# Films that contain oxygen: mean nearest-neighbour distance and band gap

This table brings together 10 films that contain oxygen and their mean nearest-neighbour distance and band gap. The numbers come from r2SCAN calculations run in VASP 6.6.1.

\begin{tabular}{lrrrr}
\hline
crystal & crystal structure & film & mean nearest-neighbour distance (Å) & band gap (eV) \\
\hline
SiO2(001) & rutile & 4.0 Å & 1.652 & 2.80 \\
TiSiO4(010) & Cmmm & 6.3 Å & 1.778 & 1.85 \\
RuO2(001) & rutile & 6.2 Å & 1.861 & 0.00 \\
HfGeO4(100) & Cmmm & 6.5 Å & 1.878 & 2.29 \\
Ta2O5(010) & Cmmm & 13.0 Å & 1.931 & 1.38 \\
HfO2(001) & P4\_2/mnm & 9.6 Å & 1.967 & 4.53 \\
Hf2N2O(001) & C2/c & 4.8 Å & 1.978 & 0.75 \\
MgO(110) & rock salt & 14.9 Å & 2.055 & 2.73 \\
AgO(001) & P2\_1/c & 8.1 Å & 2.057 & 0.00 \\
ZrHfO4(110) & I4\_1/a & 5.4 Å & 2.057 & 3.34 \\
\hline
\end{tabular}

In this table, the band gap and the mean nearest-neighbour distance show no clear relation to each other.